For 10 crystals that contain sulfur I calculated density and formation energy with PET-OMAD-S. The runs were done in UPET 0.3.1, and the results are in the table.

| crystal | structure | density (g/cm³) | formation energy (eV/atom) |
|---|---|---|---|
| Pb10SeS9 | C2/m | 7.8 | −0.55 |
| LiPt2S3 | R-3m | 7.4 | −0.63 |
| ZnPbS2 | R-3m | 6.9 | −0.52 |
| Cd4TeSeS2 | I-42m | 5.4 | −0.53 |
| Cd2SeS | R3m | 5.3 | −0.59 |
| ZnHgSiS4 | I-4 | 4.8 | −0.57 |
| GaCu2BS4 | I-4 | 4.4 | −0.51 |
| Sr6CSN2 | P4/mmm | 4.1 | −0.39 |
| YSc3S4 | Pm-3m | 4.1 | −2.03 |
| CaTi2SnS6 | P4/mmm | 3.6 | −1.09 |

Formation energy ranges from −2.03 eV/atom for YSc3S4 to −0.39 eV/atom for Sr6CSN2. Knowing the density of a crystal here tells you little about its formation energy.